Listed here are 15 crystals of three elements with their band gaps. The values come from calculations with HSE06, run in VASP. The crystal structures had been relaxed with PBE before these calculations. Only the formula is needed for the mean atomic mass, which is therefore not a result of the calculations.

\begin{tabular}{lrrr}
\hline
crystal & structure & mean atomic mass (u) & band gap (eV) \\
\hline
Y2InN3 & Immm & 55.8 & 2.3 \\
Li6ZnO4 & P4\_2/nmc & 15.5 & 5.3 \\
RbBH4 & F-43m & 16.7 & 7.4 \\
AlPO4 & P2\_1 & 20.3 & 7.2 \\
Zn3Te2S & I-4m2 & 80.6 & 1.9 \\
Sr3PbO & Pm-3m & 97.2 & 0.2 \\
GaAlSb2 & Pmn2\_1 & 85.1 & 1.2 \\
Si2Ge3Sn & P3m1 & 65.5 & 0.0 \\
NbCuO3 & C2/m & 40.9 & 2.2 \\
Y2ZnO4 & R3m & 43.9 & 3.8 \\
CaRuO3 & cubic perovskite & 37.8 & 0.0 \\
CuPtSb & half-Heusler & 126.8 & 0.0 \\
Na6BiSb & P-6m2 & 58.6 & 0.5 \\
AlBiO4 & P3\_221 & 50.0 & 2.8 \\
MgZn3Se4 & P3m1 & 67.0 & 2.5 \\
\hline
\end{tabular}

Among the 3 crystals that contain antimony, the band gap averages 0.6 eV. The remaining crystals average 3.0 eV. The band gap and the mean atomic mass mostly move in opposite directions in this table. Against the trend, MgZn3Se4 combines a larger band gap than CaRuO3 (2.5 eV versus 0.0 eV) with a higher mean atomic mass (67.0 u versus 37.8 u).